Crystals of space group P-4m2 and their formation energy, mean nearest-neighbour distance and density

For this table we took 13 crystals of space group P-4m2 and ran PBEsol calculations in VASP to get their formation energy, mean nearest-neighbour distance and density. The mean atomic mass column came from the formulas, not from the calculations.

\begin{tabular}{lrrrr}
\hline
crystal & mean atomic mass (u) & formation energy (eV/atom) & mean nearest-neighbour distance (Å) & density (g/cm³) \\
\hline
ZrNbSi2O8 & 30.69 & -2.4842 & 1.886 & 5.171 \\
SiGe3O8 & 31.16 & -1.8941 & 1.673 & 2.608 \\
AlInB4As2P4 & 38.23 & -0.0625 & 2.098 & 4.081 \\
ScGaCdC2 & 50.22 & 0.8565 & 2.317 & 5.373 \\
MnFe2Co2Ni7 & 57.95 & -0.0564 & 2.443 & 9.033 \\
CsZrCuN2 & 63.14 & -0.6454 & 2.312 & 5.413 \\
Cu7Ag2Pd3 & 81.65 & -0.0481 & 2.599 & 10.343 \\
K2AgBiSb2 & 106.43 & -0.2227 & 3.231 & 5.352 \\
NaCuHgTe2 & 108.47 & -0.1562 & 2.813 & 6.475 \\
Ba3Sr3Pb2S2 & 115.34 & -1.0239 & 3.115 & 4.889 \\
Cs2Pb2I3Cl3 & 116.73 & -1.3091 & 3.159 & 4.560 \\
CdSiBi2 & 139.61 & 0.2700 & 2.946 & 8.579 \\
Ta5Pt2W & 184.84 & -0.3519 & 2.620 & 18.391 \\
\hline
\end{tabular}

We saw mean nearest-neighbour distance follow mean atomic mass in the main, so that a higher mean atomic mass usually went with a larger mean nearest-neighbour distance. An exception we marked was Ta5Pt2W. Its mean atomic mass of 184.84 u was higher than the 106.43 u of K2AgBiSb2, but its mean nearest-neighbour distance of 2.620 Å came out smaller than the 3.231 Å of K2AgBiSb2.